Band gaps of crystals that contain magnesium

Using Quantum ESPRESSO 7.5 with revPBE+D3(BJ), we computed the band gaps of 9 crystals that contain magnesium. The table summarizes the results. Prior to these calculations, each structure was relaxed using PBE+D3(BJ). Unlike the other columns, the mean atomic mass follows directly from the formula.

```
crystal,structure,mean atomic mass (u),band gap (eV)
MgZnH4O4,P2/m,15.8,3.3
MgCuO2,P4/mmm,30.0,0.0
MgGeO2,P4mm,32.2,1.6
MgSnO2,P4mm,43.8,1.6
MgCdCl4,C2/m,46.4,4.1
MgPbO2,P4mm,65.9,1.8
MgZnAsI,P3m1,72.9,0.6
MgPbSeS,P3m1,85.6,0.4
MgI2,CdI2 type,92.7,3.6
```

In this set, the band gap is largest for MgCdCl4 (4.1 eV) and smallest for MgCuO2 (0.0 eV). For these crystals, knowing the band gap says little about the mean atomic mass. Some of these crystals exist only on paper, and calculations like these cannot tell which ones can be made.